Table of calculated densities of states near the Fermi level: crystals of space group I4/mmm that contain tungsten

The values in this table come from LDA calculations in Quantum ESPRESSO 7.5 and cover the densities of states near the Fermi level of 6 crystals of space group I4/mmm that contain tungsten. Before these calculations, we relax all crystal structures with PBEsol. The mean atomic mass in the table follows from the formula and is not a calculated result.

```
crystal   DOS within 0.2 eV of the Fermi level (states/eV per atom)  mean atomic mass (u)
WSi2                                                            0.1                    80
W3Si4Ge2                                                        0.2                    90
WGe2                                                            0.3                   110
W4N3                                                            0.7                   111
WAs2                                                            0.6                   111
AgW4                                                            0.9                   169
```

The highest density of states near the Fermi level belongs to AgW4 (0.9 states/eV per atom), the lowest to WSi2 (0.1 states/eV per atom). Where the density of states near the Fermi level is higher, the mean atomic mass is mostly higher too.